Gap between filled and empty levels and maximum atomic spin moment of point defects in crystals that contain oxygen from calculation

The table below lists the gap between filled and empty levels and maximum atomic spin moment of 8 point defects in crystals that contain oxygen, all of which were calculated with WC in SIESTA. The structures used here were not relaxed in the present calculations but had previously been relaxed with PBEsol.

| crystal | crystal structure | defect | gap between filled and empty levels (eV) | max. spin moment of an atom (μB) |
|---|---|---|---|---|
| HfTi2VO8 | P2/m | O interstitial, cell of 25 atoms | 0.00 | 0.93 |
| LuGaO3 | Cm | Ga vacancy (4-fold site), cell of 29 atoms | 0.00 | 0.57 |
| Ba2TiSnO6 | Amm2 | Sn vacancy, cell of 39 atoms | 0.00 | 0.33 |
| ZnCdSnO4 | Pmma | Zn vacancy, cell of 27 atoms | 0.00 | 0.50 |
| Al3InO6 | Cm | 5.56% N | 0.28 | 0.51 |
| K6MnO4 | P6_3mc | Mn vacancy, cell of 43 atoms | 0.02 | 4.02 |
| CaV2O6 | C2/m | Ti-doped, cell of 27 atoms | 0.24 | 0.47 |
| Cs3CuO | P6_3/mmc | N-doped, cell of 30 atoms | 0.54 | 0.86 |

Sorting the crystals by gap between filled and empty levels does not bring their maximum atomic spin moment into any recognizable order.